This table holds calculated mean nearest-neighbour distance and effective hole mass for 13 crystals of four elements. The method is PBEsol, and the program is CP2K 2026.2.

| crystal | mean nearest-neighbour distance (Å) | hole mass (mₑ) |
|---|---|---|
| AlCuW2O8 (C2/c) | 1.87 | 2.341 |
| Zr2SiGeO8 (C2/m) | 1.88 | 1.745 |
| ScAl2GaN4 (Cm) | 1.93 | 1.632 |
| Zn2PHS5 (P-1) | 1.97 | 1.088 |
| Li3Al2GaO6 (C2/m) | 1.98 | 1.295 |
| La2ScAlO6 (R-3) | 2.03 | 0.980 |
| SrZr2PbO6 (Amm2) | 2.14 | 1.495 |
| Ba2SrTi3O9 (P-3m1) | 2.15 | 1.071 |
| ScNbPb2O6 (P4/mmm) | 2.15 | 0.445 |
| La2ZrPbO6 (R-3) | 2.20 | 0.866 |
| Li2MnSnS4 (Pc) | 2.40 | 0.822 |
| KLiSn4Cl10 (I422) | 2.77 | 1.196 |
| CsCdBrCl2 (P4/mmm) | 2.87 | 0.495 |

- The effective hole mass ranges from 0.445 mₑ for ScNbPb2O6 up to 2.341 mₑ for AlCuW2O8.
- Crystals with a larger effective hole mass mostly have a smaller mean nearest-neighbour distance.
- ScNbPb2O6 and KLiSn4Cl10 are one counterexample. The effective hole mass of KLiSn4Cl10 (1.196 mₑ) is larger than that of ScNbPb2O6 (0.445 mₑ), but the mean nearest-neighbour distance of KLiSn4Cl10 (2.77 Å) is larger than that of ScNbPb2O6 (2.15 Å).
- If we group by whether the crystals contain aluminium, the 4 that do average 1.562 mₑ in effective hole mass, and the others 1.025 mₑ.